Calculated values (r2SCAN, the unnamed code) of the density and formation energy are tabulated for 7 crystals that contain tellurium.

| crystal | density (g/cm³) | formation energy (eV/atom) |
|---|---|---|
| ThAsTe (P4/nmm) | 8.69 | -1.37 |
| ThSiTe (I4/mmm) | 7.97 | -1.02 |
| ZrTe (NiAs type) | 7.53 | -0.96 |
| MnTe (NiAs type) | 6.19 | -0.57 |
| AlAgTe2 (P3m1) | 5.99 | -0.30 |
| Cd3TeSeS (Imm2) | 5.38 | -0.69 |
| Zn4TeSe2S (Cm) | 5.16 | -0.78 |

The highest formation energy in the table is found for AlAgTe2 (-0.30 eV/atom), the lowest for ThAsTe (-1.37 eV/atom). A tendency is seen for the formation energy to be lower in crystals whose density is higher. Against the tendency, the formation energy of MnTe is higher than that of Zn4TeSe2S (-0.57 eV/atom against -0.78 eV/atom), although MnTe has the higher density (6.19 g/cm³ against 5.16 g/cm³).